Table of Debye temperature, elastic constant C44, mean nearest-neighbour distance and longitudinal speed of sound for crystals with the rock-salt structure that contain carbon

The table contains 9 crystals with the rock-salt structure that contain carbon together with their Debye temperature, elastic constant C44, mean nearest-neighbour distance and longitudinal speed of sound, which were calculated with PBEsol in VASP.

| crystal | elastic Debye temperature (K) | C44 (GPa) | mean nearest-neighbour distance (Å) | longitudinal speed of sound (km/s) |
|---|---|---|---|---|
| ThC | 331 | 78 | 2.65 | 4.727 |
| InC | 400 | 56 | 2.38 | 5.399 |
| SnC | 500 | 119 | 2.37 | 5.953 |
| ScC | 653 | 57 | 2.32 | 8.417 |
| TaC | 585 | 181 | 2.22 | 6.663 |
| GeC | 613 | 136 | 2.17 | 6.968 |
| MoC | 680 | 126 | 2.16 | 8.192 |
| CrC | 764 | 99 | 2.02 | 8.377 |
| SiC | 1190 | 309 | 2.02 | 11.634 |

The mean nearest-neighbour distance increased steadily along the series SiC 2.02 Å, GeC 2.17 Å, SnC 2.37 Å, in which one element moved down its group. Crystals with a larger mean nearest-neighbour distance tended to have a lower Debye temperature. The trend was broken by ScC and TaC: although the mean nearest-neighbour distance of ScC (2.32 Å) was larger than that of TaC (2.22 Å), its Debye temperature (653 K) was higher than that of TaC (585 K).